### Table of elastic constant C11 and shear modulus for crystals of space group F-43m

Here I collect 13 crystals of space group F-43m and give their elastic constant C11 and shear modulus, each calculated with PET-OMAD-S using UPET.

```
crystal   C11 (GPa)  shear modulus (GPa)
Si5PbN8      410.21                172.1
NbWMo2       390.23                 86.2
HfAlIrRu     372.65                114.2
Be5Pd        311.76                120.3
HfTlIrRu     279.57                 86.1
ZrSn5N8      277.97                 95.2
TiAgPtRu     206.49                 26.6
Li2GaIr      123.41                 39.3
MgAgPdSn     107.55                 25.2
Li2InPt       87.09                 21.0
LiMgCdPd      83.05                 24.6
Li2CdAg       77.35                 12.0
LiMgAgSn      56.63                 13.4
```

The highest shear modulus in the table belongs to Si5PbN8, at 172.1 GPa, and the lowest to Li2CdAg, at 12.0 GPa. As a tendency, the shear modulus and the elastic constant C11 rise together in this table.

Be5Pd and NbWMo2 go against this: with 120.3 GPa against 86.2 GPa, Be5Pd has the higher shear modulus, while its elastic constant C11 (311.76 GPa) is lower than that of NbWMo2 (390.23 GPa). Averaged over the 5 crystals that contain lithium, the shear modulus is 22.1 GPa, compared with 90.7 GPa for the remaining crystals.